Crystals of space group P6_3/mmc: minimum optical phonon frequency, c-axis thermal expansion coefficient at 300 K and Young's modulus

Here are minimum optical phonon frequency, c-axis thermal expansion coefficient at 300 K and Young's modulus for 16 crystals of space group P6_3/mmc. None of these are measured. They were calculated with PET-OMAD-S in UPET. Mean atomic mass comes from the formula alone. No calculation is needed.

```
crystal  min. optical phonon at Γ (cm⁻¹)  c-axis thermal expansion coefficient at 300 K (×10⁻⁶/K)  Young's modulus (GPa)  mean atomic mass (u)
BaAuSb                                44                                                     27.1                  69.25                   152
BaAuAs                                50                                                     25.9                  78.83                   136
SrAuSb                                29                                                      8.1                  77.47                   135
Ag                                    59                                                     10.6                 117.88                   108
BaLiSb                                62                                                     12.0                  56.03                    89
KCuTe                                 39                                                     51.7                  48.41                    77
Ti2Sn                                 52                                                     17.2                 138.97                    71
Cu                                    77                                                     17.1                 142.78                    64
CoAgO2                                48                                                      3.6                 169.83                    50
KNbS2                                 52                                                      4.0                 102.47                    49
K3As                                  45                                                     28.9                  16.89                    48
Na3Sb                                 46                                                     11.9                  31.44                    48
KNbO2                                 67                                                     13.7                 219.06                    41
Na3As                                 60                                                    -10.5                  34.60                    36
LiNbO2                                69                                                     22.1                 259.11                    33
Li3N                                 238                                                     22.1                 123.73                     9
```

KCuTe has the largest c-axis thermal expansion coefficient at 300 K, at 51.7 ×10⁻⁶/K. Na3As has the smallest, at -10.5 ×10⁻⁶/K. In this table, c-axis thermal expansion coefficient at 300 K and mean atomic mass show no clear relation.